Calculated net spin moment per atom, density of states near the Fermi level and degree of spin polarisation near the Fermi level of 8 crystals that contain copper (PBEsol, Quantum ESPRESSO 7.5). The formula alone gives the mean atomic mass. It is not a calculated result.

<table>
<tr><th>crystal</th><th>net moment per atom (μB)</th><th>DOS within 0.2 eV of the Fermi level (states/eV per atom)</th><th>degree of spin polarisation (%)</th><th>mean atomic mass (u)</th></tr>
<tr><td>CoCu4Pt (R-3m)</td><td>0.3</td><td>1.166</td><td>61.58</td><td>84.7</td></tr>
<tr><td>TiCu4Mo (F-43m)</td><td>0.1</td><td>1.288</td><td>3.25</td><td>66.3</td></tr>
<tr><td>Mn3Cu5Ag2 (P4/mmm)</td><td>1.1</td><td>0.583</td><td>51.98</td><td>69.8</td></tr>
<tr><td>Al5CoNi2CuIr (Pm)</td><td>0.0</td><td>0.374</td><td>0.18</td><td>56.7</td></tr>
<tr><td>FeCo2Ni4Cu (Pmm2)</td><td>1.0</td><td>0.934</td><td>65.63</td><td>59.0</td></tr>
<tr><td>CoCu3Ag (I4mm)</td><td>0.3</td><td>0.664</td><td>59.83</td><td>71.5</td></tr>
<tr><td>Co2Cu2Ru (I4/mmm)</td><td>0.6</td><td>0.987</td><td>34.84</td><td>69.2</td></tr>
<tr><td>VCuO2 (P6_3/mmc)</td><td>0.1</td><td>0.520</td><td>9.35</td><td>36.6</td></tr>
</table>

Net spin moment per atom and degree of spin polarisation near the Fermi level tend to rise together. Compared with CoCu4Pt, Mn3Cu5Ag2 has the larger net spin moment per atom (1.1 μB against 0.3 μB), yet its degree of spin polarisation near the Fermi level of 51.98 % is lower than the 61.58 % of CoCu4Pt. The degree of spin polarisation near the Fermi level ranges from 0.18 % for Al5CoNi2CuIr to 65.63 % for FeCo2Ni4Cu.